## Maximum atomic spin moments in crystals that contain palladium

Listed here are 18 crystals that contain palladium with their maximum atomic spin moments, as calculated with LAK in VASP. Before these calculations I relaxed the crystal structures with a different method, PBEsol. Of the quantities listed, only the mean atomic mass is not a calculated value, because it is given by the formula.

| crystal | structure | mean atomic mass (u) | max. spin moment of an atom (μB) |
|---|---|---|---|
| MnFe2Pd5Pt4 | Pmmm | 123 | 4.06 |
| Mn2NiPd | I4/mmm | 69 | 3.93 |
| MnFeNi3Pd3 | Pmm2 | 76 | 3.90 |
| FePd6Pt | P4/mmm | 111 | 3.53 |
| CrNiPdPt | P2/m | 103 | 3.52 |
| FeNi2Pd | Pmm2 | 70 | 3.40 |
| Fe2Ni4PdPt | Pmm2 | 81 | 3.38 |
| FeCo2Pd5 | Pm | 88 | 3.33 |
| InFeAgPd | F-43m | 96 | 3.31 |
| FeCoNiPd | Pmmm | 70 | 3.19 |
| Fe4Ni2PdPt | P4/mmm | 80 | 3.10 |
| Fe2NiPd | P4/mmm | 69 | 3.09 |
| Fe2Co3Ni3Pd | P31m | 63 | 3.01 |
| Co3PdPt3 | R3 | 124 | 2.20 |
| Co3Ni2Pd3 | Pmm2 | 77 | 2.17 |
| CoCuPd | P-3m1 | 76 | 2.10 |
| CoNiPd | P3m1 | 75 | 2.09 |
| CoPd4PtSi3 | Pm | 85 | 1.67 |

In this table the maximum atomic spin moment and the mean atomic mass show no clear relation.

Some of these crystals exist only on paper, and calculations like these do not show whether all of them can be made.